VASP 6.6.1 calculations at the PBEsol level provide the volume per atom, maximum atomic spin moment and density listed here for 15 crystals of four elements.

```
crystal	volume per atom (Å³)	max. spin moment of an atom (μB)	density (g/cm³)
Fe6CoNiB8 (C2)	7.755	1.4	7.2
Li4NbCo3O8 (R-3m)	8.922	2.7	4.9
La2AlNiO6 (P4/mmm)	10.774	0.2	7.1
Sr2VPO6 (P4/mmm)	10.787	1.3	5.4
LiCr4BiO8 (I-4m2)	11.071	2.7	5.9
Fe4Co6NiPt (Fmm2)	11.125	2.6	10.3
Ba2CuB6O12 (R-3)	11.285	0.7	4.2
Mn2SiTeO7 (Cm)	11.828	3.6	4.8
MnCoAs2P2 (P2)	13.795	0.6	6.5
CrFeAuPt (Pmm2)	14.160	2.9	14.7
K2NaCoF6 (F-43m)	16.348	3.1	2.8
CaFeBrO2 (C2/m)	16.595	3.3	4.2
Mn2Au2SbAs (P4mm)	17.653	3.6	11.0
HfCrCuSe4 (P2/m)	19.478	2.8	7.4
MnCu2SnSe4 (I-42m)	22.913	4.0	5.6
```

Where the volume per atom is larger, the maximum atomic spin moment tends to be larger too. Compared with Li4NbCo3O8, MnCoAs2P2 has the larger volume per atom (13.795 Å³ against 8.922 Å³), yet its maximum atomic spin moment, at 0.6 μB against 2.7 μB, is smaller.